# Calculated minimum direct gap and mean nearest-neighbour distance: single layers

The table lists minimum direct gap and mean nearest-neighbour distance for 13 single layers, calculated with RPBE in VASP.

```
crystal    minimum direct gap (eV)  mean nearest-neighbour distance (Å)
GeSnO2                         2.5                                2.026
Hf2BrN2Cl                      2.4                                2.378
Zr2BrN2Cl                      2.1                                2.399
Ga2SeS                         2.0                                2.453
W2TeS3                         1.5                                2.475
GeSnSe2                        1.4                                2.644
Mo2TeS3                        1.4                                2.472
SnSeS                          1.4                                2.677
MoTeS                          1.3                                2.544
MoTeSe                         1.2                                2.659
BiSb3Se6                       1.1                                2.779
GeSeS                          0.8                                2.513
TiTeSe                         0.7                                2.674
```

Minimum direct gap and mean nearest-neighbour distance tend to move in opposite directions: where minimum direct gap is larger, mean nearest-neighbour distance is mostly smaller. Against the tendency: minimum direct gap 1.4 eV for SnSeS and 0.8 eV for GeSeS, mean nearest-neighbour distance 2.677 Å and 2.513 Å. The mean nearest-neighbour distance of SnSeS is thus larger despite its larger minimum direct gap. Of the crystals listed, GeSnO2 has the largest minimum direct gap and TiTeSe the smallest.